The in-plane Young's modulus, band gap and mean nearest-neighbour distance given here for 8 single layers were calculated, with PBE as the method and SIESTA as the code.

```
crystal  in-plane Young's modulus (N/m)  band gap (eV)  mean nearest-neighbour distance (Å)
Bi2Te3                               53          0.994                                3.141
PbBr2                                14          2.846                                3.093
SnPbBr4                              15          2.324                                3.056
MnI2                                 29          1.325                                2.930
HfTe2                                47          0.000                                2.907
MnCl2                                32          1.968                                2.557
FeBrCl                               37          0.000                                2.530
NiBrCl                               45          0.971                                2.464
```

In most cases, the crystal with the larger band gap has the lower in-plane Young's modulus. Compare Bi2Te3 and FeBrCl: Bi2Te3 has a larger band gap, 0.994 eV against 0.000 eV, and still its in-plane Young's modulus of 53 N/m is higher than the 37 N/m of FeBrCl.